### Films with (101) faces, calculated minimum direct gap, electron affinity and ionisation energy

The table holds minimum direct gap, electron affinity and ionisation energy for 11 films with (101) faces. The values come from r2SCAN calculations run in the unnamed code.

| crystal | crystal structure | film | minimum direct gap (eV) | electron affinity (eV) | ionisation energy (eV) |
|---|---|---|---|---|---|
| LaNbO4(101) | I4_1/a | 14.6 Å | 4.7 | 0.902 | 5.50 |
| GeO2(101) | rutile | 7.3 Å | 2.9 | 4.721 | 7.60 |
| LiCuS(101) | P4_2/mmc | 9.5 Å | 1.2 | 2.337 | 3.51 |
| CaMoO4(101) | I4_1/a | 9.5 Å | 4.1 | 2.283 | 6.39 |
| ZrO2(101) | P4_2/nmc | 11.8 Å | 4.3 | 2.874 | 7.05 |
| Si2Sn(101) | I4_1/amd | 4.0 Å, H-capped | 1.5 | 3.432 | 4.85 |
| Ba3Lu2O6(101) | I4/mmm | 8.4 Å | 3.1 | 1.149 | 4.23 |
| SiO2(101) | P4_12_12 | 12.3 Å | 6.5 | 2.289 | 8.66 |
| LaZnPO(101) | P4/nmm | 7.3 Å | 1.4 | 1.559 | 3.00 |
| HfO2(101) | P4_2/nmc | 11.9 Å | 4.9 | 2.259 | 7.05 |
| Bi2TeO2(101) | I4/mmm | 7.6 Å | 1.6 | 3.170 | 4.33 |

The tendency is clear but not strict: a higher ionisation energy usually means a larger minimum direct gap. An exception: GeO2(101), with ionisation energy 7.60 eV, has a minimum direct gap of 2.9 eV, while LaNbO4(101), with ionisation energy 5.50 eV, has 4.7 eV. So GeO2(101) has the higher ionisation energy, but its minimum direct gap is smaller.